**Computed band gap, energy above the bulk and density of states near the Fermi level of selected sheets that contain arsenic**

Listed below are the calculated band gap, energy above the bulk and density of states near the Fermi level of 6 sheets that contain arsenic. The calculations were done with PBE+D3(BJ) in the unnamed code.

| crystal | form | band gap (eV) | energy above the bulk (J/m²) | DOS within 0.2 eV of the Fermi level (states/eV per atom) |
|---|---|---|---|---|
| Sb4As3Br3 | single layer | 0.0 | 0.374 | 0.12 |
| ZnCuAsBr | single layer | 0.0 | 0.313 | 0.25 |
| TaAsCl | 2 layers | 0.0 | 0.552 | 0.50 |
| As4P3I3 | 4 layers | 0.0 | 0.390 | 0.34 |
| TaAsBr | single layer | 0.0 | 0.632 | 1.05 |
| Hg2AsI | single layer | 0.0 | 0.290 | 0.07 |

- In most cases, a higher energy above the bulk goes together with a higher density of states near the Fermi level.
- The trend does not hold for Sb4As3Br3 and ZnCuAsBr. Although Sb4As3Br3 has the higher energy above the bulk of the two (0.374 J/m² against 0.313 J/m²), its density of states near the Fermi level is lower than that of ZnCuAsBr (0.12 states/eV per atom against 0.25 states/eV per atom).
- Among the crystals in the table, TaAsBr has the highest energy above the bulk (0.632 J/m²) and Hg2AsI has the lowest energy above the bulk (0.290 J/m²).